**The density and Poisson's ratio of crystals that contain molybdenum from calculation**

I calculated the density and Poisson's ratio of 9 crystals that contain molybdenum with PBEsol, using VASP, and collect the results in the table below.

```
crystal           density (g/cm³)  Poisson's ratio
NbMo3 (Immm)                9.992            0.310
Rb2MoO4 (spinel)            4.065            0.292
Ca2WMoO8 (I-4)              5.268            0.320
NbMo3 (Cmmm)                9.995            0.312
VMo3 (Immm)                 9.553            0.310
NiRuWMo (Pmm2)             13.300            0.334
TiTaMo2 (P2/m)             10.971            0.367
Al6MoO12 (R-3)              4.339            0.279
TaMo2B6 (R-3m)              9.172            0.260
```

Of the crystals in the table, NiRuWMo has the highest density, 13.300 g/cm³, and Rb2MoO4 has the lowest, 4.065 g/cm³. I observe a general tendency for the Poisson's ratio to be higher in crystals whose density is higher, with some exceptions.

This does not hold for NbMo3 (Immm) and Ca2WMoO8. Although NbMo3 (Immm) has the higher density (9.992 g/cm³ against 5.268 g/cm³), its Poisson's ratio (0.310) is lower than that of Ca2WMoO8 (0.320). A further exception is found for TaMo2B6 and Rb2MoO4: TaMo2B6 has the higher density (9.172 g/cm³ against 4.065 g/cm³), yet its Poisson's ratio of 0.260 is lower than the 0.292 of Rb2MoO4. Of the crystals in the table, 3 contain oxygen. Their density averages 4.557 g/cm³, against 10.497 g/cm³ for all others.